Screening of films that contain silicon by ionisation energy, electron affinity and band gap

The table below lists the ionisation energy, electron affinity and band gap of 19 films that contain silicon, all calculated with LDA in GPAW.

\begin{tabular}{lrrrrr}
\hline
crystal & crystal structure & film & ionisation energy (eV) & electron affinity (eV) & band gap (eV) \\
\hline
SiGe3(10-10) & P6\_3mc & 3.4 Å, H-capped & 4.99 & 3.3 & 1.7 \\
LiZrSiP(100) & P4/nmm & 3.5 Å & 3.97 & 3.6 & 0.4 \\
SnSiO4(100) & P-42\_1m & 8.9 Å & 7.90 & 5.9 & 2.0 \\
SiGe2(100) & Pmn2\_1 & 7.8 Å, H-capped & 4.64 & 3.5 & 1.1 \\
In2SiS(11-20) & R3m & 8.5 Å & 5.03 & 4.7 & 0.3 \\
Ag2HgSiTe4(100) & I-42m & 15.5 Å & 5.56 & 4.9 & 0.7 \\
SiO2(010) & Cc & 12.8 Å & 6.62 & 4.8 & 1.8 \\
Sc2Si2O7(110) & C2/m & 5.0 Å & 7.27 & 3.6 & 3.7 \\
Si6PN5O3(110) & – & 14 Å, P at the surface & 5.97 & 4.1 & 1.9 \\
SiC(110) & zinc blende & 7.7 Å, H-capped & 5.28 & 3.3 & 2.0 \\
Si2Ge3Sn(11-20) & P3m1 & 6.0 Å, H-capped & 4.69 & 3.2 & 1.5 \\
SiGe(001) & Pmma & 5.5 Å, H-capped & 5.25 & 3.6 & 1.7 \\
SiGeSn2(11-20) & R3m & 6.3 Å, H-capped & 4.85 & 3.8 & 1.0 \\
SiGe4(100) & C2/m & 11.4 Å, H-capped & 4.67 & 3.7 & 0.9 \\
Si2Ge2SnC(11-20) & P3m1 & 3.8 Å & 5.11 & 4.5 & 0.6 \\
Si15Sb2N18(0001) & – & 7 Å, Sb at the surface & 5.42 & 3.9 & 1.5 \\
SiSn(0001) & R-3m & 6.9 Å, H-capped & 4.80 & 4.1 & 0.7 \\
Si3Ge2C(11-20) & P3m1 & 3.6 Å & 5.13 & 4.6 & 0.6 \\
Si2N2O(110) & – & 14 Å, N at the surface & 6.96 & 3.2 & 3.7 \\
\hline
\end{tabular}

The ionisation energy and the band gap follow each other fairly well. A higher ionisation energy usually means a larger band gap. Compare Ag2HgSiTe4(100) with SiGe3(10-10): the ionisation energy is higher for Ag2HgSiTe4(100) (5.56 eV against 4.99 eV), while the band gap is smaller (0.7 eV against 1.7 eV). We also see an exception in In2SiS(11-20) compared with SiGe2(100). At 5.03 eV, In2SiS(11-20) has a higher ionisation energy than SiGe2(100) (4.64 eV), but a smaller band gap (0.3 eV against 1.1 eV). The mean ionisation energy is 6.94 eV among the 5 crystals that contain oxygen and 4.96 eV among the rest. Among these crystals, SnSiO4(100) has the highest ionisation energy, at 7.90 eV, while LiZrSiP(100) has the lowest ionisation energy, at 3.97 eV.